The table lists the effective hole mass and effective electron mass of 12 crystals that contain oxygen, which we calculate with LDA in GPAW. The structures come from a prior relaxation with PBE. We take the mean atomic mass directly from the formula, not from the calculations.

| crystal | structure | hole mass (mₑ) | electron mass (mₑ) | mean atomic mass (u) |
|---|---|---|---|---|
| ScBi3Se2O4 | Amm2 | 0.7 | 0.527 | 89.38 |
| Ba2TiSnO6 | P4/mmm | 1.3 | 0.292 | 53.72 |
| ScInO3 | R3c | 1.7 | 0.388 | 41.55 |
| AlGaIn2O6 | P-6m2 | 1.8 | 0.217 | 42.23 |
| TaSbO5 | Amm2 | 2.0 | 0.466 | 54.67 |
| HfSi2SnO8 | I-4m2 | 2.3 | 0.418 | 40.11 |
| Hf2TiSiO8 | Cmm2 | 2.4 | 1.334 | 46.74 |
| LiAlO2 | P4_12_12 | 2.5 | 0.475 | 16.48 |
| Li2NbCo3O8 | R-3m | 2.7 | 1.215 | 29.40 |
| NaLiTaNbO6 | R3 | 2.9 | 1.242 | 39.98 |
| Li2TaOF5 | P3_1 | 3.2 | 7.171 | 33.98 |
| NaH6SeO6F | R3 | 5.8 | 0.847 | 14.87 |

In most cases a larger effective hole mass comes with a larger effective electron mass. A comparison of AlGaIn2O6 and ScBi3Se2O4 runs against this tendency. AlGaIn2O6 has the larger effective hole mass of the two (1.8 mₑ against 0.7 mₑ), while its effective electron mass (0.217 mₑ) is smaller than that of ScBi3Se2O4 (0.527 mₑ).

Another exception concerns NaH6SeO6F and Hf2TiSiO8. The effective hole mass of NaH6SeO6F reaches 5.8 mₑ, while that of Hf2TiSiO8 is 2.4 mₑ, but the effective electron mass of NaH6SeO6F is smaller at 0.847 mₑ compared with 1.334 mₑ for Hf2TiSiO8. The effective electron mass spans from 0.217 mₑ for AlGaIn2O6 to 7.171 mₑ for Li2TaOF5.

These calculations do not show whether all of these crystals can be made, and some of them exist only on paper.